# Calculated formation energy and volume per atom of crystals of four elements

Here we look at 15 crystals of four elements. For each of them the table gives the formation energy and volume per atom, calculated with MACE-MPA-0+D3(BJ) in MACE.

```
crystal	formation energy (eV/atom)	volume per atom (Å³)
Li2CdSiO4 (C222_1)	-2.35	11.834
Na2ZnSnO4 (C222_1)	-1.75	15.017
ZnGa4CdO8 (F-43m)	-1.92	11.140
Ga4Te2SeS (Pm)	-0.48	26.134
Lu2GaInSe6 (P-6m2)	-1.07	26.282
Zn3Cd2Se2S3 (R3m)	-0.70	22.973
Ba2ZrTiO6 (Pmm2)	-3.38	14.210
CsSnBr2Cl (P4/mmm)	-1.57	37.323
Al2CdSnO6 (P-3m1)	-2.24	11.646
Zn4CdTeSe4 (Imm2)	-0.59	24.985
ScTaPb2O6 (P4/mmm)	-2.54	13.607
Al8Te3Se3S2 (P3m1)	-0.54	26.040
SrCaTi2O6 (P4mm)	-3.35	11.843
Al2GaInSe6 (R3)	-0.63	21.600
La2YScO6 (Cm)	-3.64	14.451
```

There is a tendency in the table for the volume per atom to be larger where the formation energy is higher. ZnGa4CdO8 and La2YScO6 are one example that goes against this tendency. ZnGa4CdO8 has the higher formation energy (−1.92 eV/atom against −3.64 eV/atom), but its volume per atom is smaller: 11.140 Å³ against 14.451 Å³.

The mean formation energy is −0.67 eV/atom for the 6 crystals that contain selenium, and −2.53 eV/atom for those that do not. The formation energy ranges from −3.64 eV/atom for La2YScO6 to −0.48 eV/atom for Ga4Te2SeS.